Calculations with PBE+D3(BJ) in VASP gave the minimum direct gap and density of 20 crystals of space group P2_1/m, which are listed in the table.

| crystal | minimum direct gap (eV) | density (g/cm³) |
|---|---|---|
| InBiSe3 | 0.467 | 7.0 |
| HfSeS | 0.739 | 7.0 |
| AuSO3 | 0.382 | 6.6 |
| CdSnO2 | 0.972 | 6.4 |
| BiSbSe2Br2 | 1.430 | 6.2 |
| Cu2BiSbS4 | 0.871 | 5.9 |
| BiSbS3 | 0.484 | 5.7 |
| BiSbSe2Cl2 | 1.484 | 5.7 |
| Mo2SeS3 | 1.293 | 5.7 |
| Sn2Se3S | 0.587 | 5.6 |
| Sb4Se3S3 | 0.936 | 5.5 |
| ZrHfS4 | 0.902 | 5.1 |
| ZrSeS | 0.554 | 4.8 |
| Ga2SeS | 1.451 | 4.7 |
| SbPO4 | 4.312 | 4.4 |
| ZrS3 | 1.173 | 3.8 |
| RbHO | 3.291 | 3.4 |
| Al2SeS | 1.685 | 3.0 |
| NaHO | 3.419 | 2.2 |
| NaHS | 3.397 | 1.9 |

Where the density was higher, the minimum direct gap was usually smaller. Against this, BiSbSe2Br2 had a higher density than ZrSeS (6.2 g/cm³ and 4.8 g/cm³), while its minimum direct gap was larger (1.430 eV and 0.554 eV). For the 3 entries that contain hydrogen, the mean minimum direct gap came to 3.369 eV. For the others it came to 1.160 eV. Of all entries, SbPO4 gave the largest minimum direct gap (4.312 eV) and AuSO3 the smallest (0.382 eV).